We calculated the minimum direct gap and mean nearest-neighbour distance of 11 crystals of space group P6_3/mmc. The method was LDA, and the program was SIESTA. The results are in the table.

| crystal | minimum direct gap (eV) | mean nearest-neighbour distance (Å) |
|---|---|---|
| SnO2 | 1.17 | 1.919 |
| AlAgO2 | 2.72 | 1.947 |
| YAuO2 | 2.64 | 2.067 |
| LiTaO2 | 1.93 | 2.085 |
| NaTaO2 | 1.53 | 2.163 |
| NaBiO2 | 1.66 | 2.175 |
| KTaO2 | 1.19 | 2.232 |
| WS2 | 1.92 | 2.394 |
| NaS | 1.11 | 2.500 |
| KZnP | 1.12 | 2.664 |
| Na3As | 0.18 | 2.889 |

- A larger minimum direct gap generally went with a smaller mean nearest-neighbour distance. This was a tendency, not a strict rule.
- Compare WS2 with SnO2. The minimum direct gap of WS2 was 1.92 eV, that of SnO2 was 1.17 eV. The mean nearest-neighbour distance came to 2.394 Å and 1.919 Å. So the mean nearest-neighbour distance of WS2 was larger, against the tendency.
- The minimum direct gap ranged from 0.18 eV for Na3As to 2.72 eV for AlAgO2.